# Computed surface energy and band gap of films with (100) faces

Below are the surface energy and band gap of 18 films with (100) faces. All values come from r2SCAN calculations run in VASP 6.6.1.

| crystal | crystal structure | film | surface energy (J/m²) | band gap (eV) |
|---|---|---|---|---|
| CsAuO(100) | Cmcm | 8.7 Å | 0.3 | 1.43 |
| CaZnBiF(100) | P4/nmm | 8.4 Å | 0.5 | 0.36 |
| ThSO(100) | P4/nmm | 3.9 Å | 0.7 | 3.75 |
| ZrSe2(100) | Pca2_1 | 10.0 Å | 0.8 | 1.11 |
| Al2O3(100) | C2/m | 17.2 Å | 0.8 | 5.23 |
| CaNiGe(100) | P4/nmm | 12.4 Å | 1.0 | 0.00 |
| Al2BAsP2(100) | Imm2 | 9.2 Å | 1.0 | 1.17 |
| BaSrCa2Sb2O(100) | I4mm | 7.2 Å | 1.0 | 0.00 |
| ZrHfO4(100) | Cmmm | 13.7 Å | 1.1 | 4.15 |
| Ti2In5(100) | P4/mbm | 5.0 Å | 1.2 | 0.00 |
| ScPd7As2(100) | I4/mmm | 8.0 Å | 1.3 | 0.00 |
| ZrCuSiAs(100) | P4/nmm | 5.5 Å | 1.9 | 0.00 |
| NiRuSi2(100) | Pmn2_1 | 7.5 Å | 2.2 | 0.00 |
| LaOs2Si2(100) | I4/mmm | 8.4 Å | 2.3 | 0.00 |
| YRu2Si2(100) | I4/mmm | 8.3 Å | 2.4 | 0.00 |
| ZrIr2MoSi2(100) | Pmn2_1 | 5.7 Å | 2.7 | 0.00 |
| Nb8Au(100) | I4/mmm | 4.8 Å | 2.7 | 0.00 |
| YSc4N5(100) | C2/m | 4.6 Å | 3.4 | 0.00 |

The surface energy and the band gap mostly move in opposite directions here. A crystal with a higher surface energy usually has a smaller band gap. The trend does not hold for ZrHfO4(100) and CaZnBiF(100). The surface energy is 1.1 J/m² for ZrHfO4(100) and 0.5 J/m² for CaZnBiF(100), while the band gap is 4.15 eV for ZrHfO4(100), which is larger than the 0.36 eV of CaZnBiF(100). A further exception shows up for Al2O3(100) and CsAuO(100). With 0.8 J/m² against 0.3 J/m², Al2O3(100) has the higher surface energy of the two, while its band gap (5.23 eV) is larger than that of CsAuO(100) (1.43 eV). Looking at the surface energy, YSc4N5(100) comes out on top with 3.4 J/m², and CsAuO(100) comes last with 0.3 J/m². The mean surface energy is 2.3 J/m² for the group of 5 crystals that contain silicon, against 1.2 J/m² outside that group.